**Computed density, minimum optical phonon frequency and maximum zone-centre phonon frequency without LO shift, crystals of three elements**

The table lists the density, minimum optical phonon frequency and maximum zone-centre phonon frequency without LO shift of 14 crystals of three elements, calculated with PBEsol+D3(BJ)-ATM in the unnamed code.

| crystal | structure | density (g/cm³) | min. optical phonon at Γ (cm⁻¹) | max. phonon at Γ, no LO shift (cm⁻¹) |
|---|---|---|---|---|
| GaInS2 | P-6m2 | 4.564 | 25 | 340.9 |
| Al3AsP2 | P3m1 | 2.904 | 73 | 445.2 |
| In3AsP2 | P3m1 | 5.202 | 40 | 331.8 |
| MgSiAs2 | I-42d | 3.706 | 67 | 400.9 |
| Ga3AsP2 | P3m1 | 4.689 | 60 | 376.4 |
| Mg4TeSe3 | Pm-3m | 4.577 | 50 | 294.8 |
| GeSiC2 | P-6m2 | 3.730 | 52 | 937.8 |
| ZrTiO4 | I-4m2 | 4.462 | -126 | 666.7 |
| SiCO4 | Cmmm | 3.922 | -669 | 997.9 |
| YAlO3 | I4/mcm | 5.537 | -167 | 803.1 |
| LiHO | P4/nmm | 1.620 | 283 | 3732.5 |
| ZrGeO4 | I-4m2 | 5.124 | 156 | 725.6 |
| YAlO3 | Imma | 5.492 | 117 | 775.8 |
| YAlO3 | cubic perovskite | 5.565 | -62 | 811.8 |

Of these, LiHO has the highest maximum zone-centre phonon frequency without LO shift (3732.5 cm⁻¹) and Mg4TeSe3 the lowest maximum zone-centre phonon frequency without LO shift (294.8 cm⁻¹). No clear link between density and maximum zone-centre phonon frequency without LO shift appears in these data. The 7 crystals that contain oxygen have a mean maximum zone-centre phonon frequency without LO shift of 1216.2 cm⁻¹, the others one of 446.8 cm⁻¹.

In the table, a negative frequency stands for an imaginary one. An imaginary frequency means that the structure is not stable in this form.